# Summary of minimum direct gap, ionisation energy and electron affinity for films with (11-20) faces

The table below gives the calculated minimum direct gap, ionisation energy and electron affinity of 6 films with (11-20) faces, obtained with MS2 in GPAW. The crystal structures had been relaxed beforehand with r2SCAN.

| crystal | crystal structure | film | minimum direct gap (eV) | ionisation energy (eV) | electron affinity (eV) |
|---|---|---|---|---|---|
| AlGa4As5(11-20) | R3m | 6.0 Å | 0.68 | 5.3 | 4.86 |
| Al2GaAs3(11-20) | P3m1 | 8.0 Å | 1.66 | 5.5 | 4.12 |
| In2SbAs(11-20) | P3m1 | 4.4 Å | 1.61 | 5.3 | 3.65 |
| SiGe(11-20) | wurtzite | 11.9 Å, H-capped | 1.97 | 4.8 | 3.19 |
| SiGe3(11-20) | R3m | 4.0 Å, H-capped | 2.49 | 5.2 | 2.69 |
| Ba2Li2CS(11-20) | P-6m2 | 8.3 Å | 0.28 | 2.3 | 2.02 |

The minimum direct gap ranges from 0.28 eV for Ba2Li2CS(11-20) to 2.49 eV for SiGe3(11-20). The values give no clear sign that minimum direct gap and ionisation energy are connected in this set.